### Table of density of states near the Fermi level and net spin moment per atom for crystals that contain manganese

For 15 crystals that contain manganese, we worked out the density of states near the Fermi level and net spin moment per atom. The method was LDA, and the program was GPAW. The table shows the values. Before these calculations, the structures had been relaxed with a different method, PBEsol. The column with the mean atomic mass needs no calculation. The formula is enough to find it.

```
crystal,DOS within 0.2 eV of the Fermi level (states/eV per atom),net moment per atom (μB),mean atomic mass (u)
MnFe3 (R-3m),1.26,1.689,56
MnFe3NiPt (Pm),1.39,1.349,79
MnFeCo3Ni3 (P-4m2),1.25,1.285,58
MnCo2Pt5 (Cmmm),1.20,1.003,144
Mn3Ge (P6_3/mmc),1.45,0.951,59
MnNi5 (Cmmm),1.36,0.915,58
Mn2CoGe (F-43m),0.85,0.750,60
MnPt5 (Cmmm),1.13,0.722,172
MnCuF4 (Cmmm),0.44,0.667,32
MnSn2 (I4/mcm),0.58,0.652,97
MnInGe (P4/nmm),0.83,0.624,81
NbMnSi (P-62m),0.77,0.171,59
Mn2AlB2 (Cmmm),0.69,0.000,32
Mn2CuAgSb2 (P-4m2),0.61,0.000,87
Mn2GaB2 (Cmmm),0.75,0.000,40
```

In most cases, a higher density of states near the Fermi level goes with a larger net spin moment per atom. There may be exceptions. The trend does not hold for Mn2GaB2 and MnCuF4. Mn2GaB2 has a density of states near the Fermi level of 0.75 states/eV per atom and MnCuF4 one of 0.44 states/eV per atom. Still, the net spin moment per atom of Mn2GaB2 is smaller: 0.000 μB against 0.667 μB. Mn3Ge and MnFe3 are also an exception. Mn3Ge has the higher density of states near the Fermi level (1.45 states/eV per atom against 1.26 states/eV per atom), but its net spin moment per atom is smaller (0.951 μB against 1.689 μB). The mean net spin moment per atom is 1.441 μB for the 3 crystals that contain iron. It is 0.538 μB for the other crystals.